We tabulate the mean nearest-neighbour distance, minimum optical phonon frequency and maximum zone-centre phonon frequency without LO shift for 14 crystals of space group Immm. Every entry was calculated. The method is PET-MAD-S 1.6, and the program is UPET 0.3.1.

| crystal | mean nearest-neighbour distance (Å) | min. optical phonon at Γ (cm⁻¹) | max. phonon at Γ, no LO shift (cm⁻¹) |
|---|---|---|---|
| Sn3TeSe2 | 3.03 | -67.21 | 115 |
| AuPd2 | 2.80 | 104.42 | 170 |
| AgRu3 | 2.58 | -96.20 | 266 |
| WMo3Si8 | 2.58 | 180.39 | 432 |
| ZrVSi2 | 2.57 | 13.55 | 366 |
| TiRu3 | 2.54 | -79.64 | 278 |
| TaNb2P3 | 2.46 | -125.45 | 404 |
| Sc2InN3 | 2.24 | 149.00 | 557 |
| Sc6InN7 | 2.24 | 111.60 | 655 |
| Y2Ga3N5 | 2.17 | -286.88 | 683 |
| Nb4MoN5 | 2.17 | -282.25 | 561 |
| Ag2PdO2 | 2.13 | 18.97 | 501 |
| HfTi2V2N5 | 2.09 | 66.05 | 611 |
| Li3Ag2F5 | 2.05 | -103.67 | 540 |

The mean nearest-neighbour distance ranges from 2.05 Å to 3.03 Å. The low end is Li3Ag2F5. The high end is Sn3TeSe2. The maximum zone-centre phonon frequency without LO shift mostly falls as the mean nearest-neighbour distance grows. A few crystals may break this pattern. Sc6InN7 and Li3Ag2F5 go against this tendency. Sc6InN7 has the larger mean nearest-neighbour distance, 2.24 Å against 2.05 Å. Yet its maximum zone-centre phonon frequency without LO shift is higher, 655 cm⁻¹ against 540 cm⁻¹. Read each negative frequency in the table as an imaginary one. Imaginary frequencies indicate that this arrangement of atoms is not stable.